Calculations with LDA in SIESTA 5.4.2 supplied the lattice parameter a, elastic constant C12 and maximum zone-centre phonon frequency without LO shift shown below for 11 crystals with the zinc-blende structure.

\begin{tabular}{lrrr}
\hline
crystal & a (Å) & C12 (GPa) & max. phonon at Γ, no LO shift (cm⁻¹) \\
\hline
ZnTe & 6.0598 & 44 & 194.1 \\
GeSn & 6.0938 & 39 & 238.3 \\
AlSb & 6.1331 & 42 & 322.0 \\
MgS & 5.6366 & 52 & 348.6 \\
GaP & 5.4194 & 62 & 368.5 \\
SiGe & 5.5249 & 54 & 417.5 \\
ZnO & 4.5122 & 167 & 426.5 \\
InN & 4.9699 & 123 & 469.6 \\
SnC & 5.0290 & 94 & 567.6 \\
HfC & 4.9550 & 176 & 585.4 \\
NbC & 4.7841 & 192 & 630.1 \\
\hline
\end{tabular}

Crystals with a higher elastic constant C12 tend to have a higher maximum zone-centre phonon frequency without LO shift as well, although the relation is not strict. The tendency does not hold for ZnO and SnC. With an elastic constant C12 of 167 GPa, ZnO exceeds SnC (94 GPa), while its maximum zone-centre phonon frequency without LO shift of 426.5 cm⁻¹ is lower than the 567.6 cm⁻¹ of SnC. Crystals that contain carbon, 3 in number, show a mean maximum zone-centre phonon frequency without LO shift of 594.4 cm⁻¹, compared with 348.1 cm⁻¹ for the rest. The maximum zone-centre phonon frequency without LO shift ranges from 194.1 cm⁻¹ for ZnTe to 630.1 cm⁻¹ for NbC.